We calculate the elastic constant C44, longitudinal speed of sound and Debye temperature of 17 crystals that contain molybdenum with PBE, using SIESTA 5.4.2, and collect the results in the table below.

\begin{tabular}{lrrr}
\hline
crystal & C44 (GPa) & longitudinal speed of sound (km/s) & elastic Debye temperature (K) \\
\hline
Cs2MoCl6 (Fm-3m) & 6.8 & 2.37 & 131.32 \\
Rb2MoO4 (spinel) & 14.7 & 4.00 & 264.67 \\
Ta2Mo (P-3m1) & 77.8 & 4.54 & 267.36 \\
TaMo (CsCl type) & 67.7 & 5.07 & 320.90 \\
Li2MoO4 (spinel) & 44.4 & 5.52 & 462.96 \\
Zn3Mo (Cu3Au type) & 114.4 & 5.71 & 447.15 \\
WMoCO (P3m1) & 38.8 & 5.78 & 392.38 \\
NiMoSi (half-Heusler) & 44.0 & 5.92 & 342.02 \\
AlRu2Mo (Heusler) & 109.9 & 6.16 & 413.12 \\
Ru3Mo (Cu3Au type) & 219.6 & 6.67 & 508.64 \\
HfMoN2 (P-6m2) & 170.7 & 6.83 & 588.37 \\
TiMoSi2 (P-6m2) & 132.4 & 6.92 & 508.51 \\
MoSeO2 (P4/mmm) & 31.5 & 7.07 & 492.04 \\
TaMoC2 (P-3m1) & 217.0 & 7.16 & 610.65 \\
MoP (WC type) & 166.7 & 7.39 & 580.92 \\
MoC (rock salt) & 118.8 & 8.01 & 656.65 \\
MoO3 (ReO3 type) & 62.3 & 9.23 & 707.33 \\
\hline
\end{tabular}

The largest value of the longitudinal speed of sound belongs to MoO3 (9.23 km/s) and the smallest to Cs2MoCl6 (2.37 km/s). The table shows a tendency for the longitudinal speed of sound to increase with the Debye temperature. Li2MoO4 departs from this tendency. Its Debye temperature is higher than that of NiMoSi (462.96 K against 342.02 K), but its longitudinal speed of sound is lower (5.52 km/s against 5.92 km/s).